Table of mean nearest-neighbour distance and minimum direct gap for crystals that contain selenium

This table holds calculated mean nearest-neighbour distance and minimum direct gap for 9 crystals that contain selenium. I ran the calculations in Quantum ESPRESSO at the PBE+D3 level. No calculation was needed for the mean atomic mass, since the formula fixes it.

```
crystal	mean nearest-neighbour distance (Å)	mean atomic mass (u)	minimum direct gap (eV)
BiPSe4 (Cmcm)	2.3158	93	0.17
Zn4SeS3 (P-43m)	2.3499	55	1.87
Zn2SeS (P3m1)	2.3589	60	1.54
Al4Se3S (P3m1)	2.4256	47	2.12
Zn3CdSe4 (P-43m)	2.4820	78	1.04
Al4Te2SeS (P3m1)	2.5251	59	1.29
ZnCd2Se3 (P3m1)	2.5490	88	0.60
In4Se3S (P3m1)	2.6330	91	0.33
CaSe (rock salt)	2.9541	60	2.96
```

Knowing the mean nearest-neighbour distance of a crystal in this table tells little about its minimum direct gap. No crystal here has a mean nearest-neighbour distance above that of CaSe (2.9541 Å) or below that of BiPSe4 (2.3158 Å).